**Transverse speed of sound and electronic permittivity of crystals that contain caesium**

This table holds 15 crystals that contain caesium. The transverse speed of sound and electronic permittivity shown for each were calculated with PBEsol in VASP.

| crystal | structure | transverse speed of sound (km/s) | electronic relative permittivity |
|---|---|---|---|
| Cs2HgTe2 | Pbam | 0.960 | 4.8 |
| Cs3KI4 | Pm-3m | 1.132 | 2.9 |
| CsBr | rock salt | 1.225 | 2.7 |
| CsTiTlF6 | P3m1 | 1.238 | 2.7 |
| Cs3BrCl2 | Immm | 1.334 | 2.6 |
| Cs2NiF6 | Fm-3m | 1.335 | 2.4 |
| CsCl | rock salt | 1.404 | 2.5 |
| Cs4Cl3F | Pm-3m | 1.428 | 2.4 |
| Cs2CdPbBr6 | P4/mmm | 1.438 | 4.3 |
| CsRb3O4 | C2 | 1.491 | 2.9 |
| Cs2AlAgF6 | Fm-3m | 1.529 | 2.6 |
| CsLi3Br4 | Pm-3m | 1.681 | 3.0 |
| CsKF2 | P4/mmm | 1.871 | 2.2 |
| Cs2LiGaH6 | P-3m1 | 1.979 | 4.0 |
| CsZnCl3 | cubic perovskite | 2.306 | 4.0 |

In this table, electronic permittivity and transverse speed of sound are not related in any clear way. The highest transverse speed of sound in the table belongs to CsZnCl3 (2.306 km/s), the lowest to Cs2HgTe2 (0.960 km/s).